Results for films that contain oxygen: electron affinity and minimum direct gap

We calculate the electron affinity and minimum direct gap of 8 films that contain oxygen with HSE03 in VASP, and the table below gives the results. A relaxation with r2SCAN provides the crystal structures for these calculations.

```
crystal         crystal structure    film  electron affinity (eV)  minimum direct gap (eV)
ZnO(110)                rock salt   4.5 Å                   5.282                    0.312
TiSiO4(010)                  Cmmm   9.4 Å                   6.412                    1.782
Zn2AgBO4(100)               I-42m   7.1 Å                   5.350                    1.898
HfGeN2O(010)                   Cc  12.3 Å                   2.702                    2.713
BiVO4(001)                 I4_1/a   8.7 Å                   4.996                    2.912
ZrHfTi2O8(100)               Imm2  10.1 Å                   4.937                    2.997
ScOF(010)                  P2_1/c   7.7 Å                   1.240                    3.325
NbInO4(001)                  P2/c   7.7 Å                   3.651                    3.875
```

The minimum direct gap is largest for NbInO4(001), at 3.875 eV, and smallest for ZnO(110), at 0.312 eV. Sorting the rows by electron affinity shows that the minimum direct gap mostly drops along the way, so a larger electron affinity tends to mean a smaller minimum direct gap. The tendency does not hold for ZrHfTi2O8(100) and HfGeN2O(010). Although ZrHfTi2O8(100) has the larger electron affinity of the two, 4.937 eV against 2.702 eV, its minimum direct gap of 2.997 eV is larger than the 2.713 eV of HfGeN2O(010).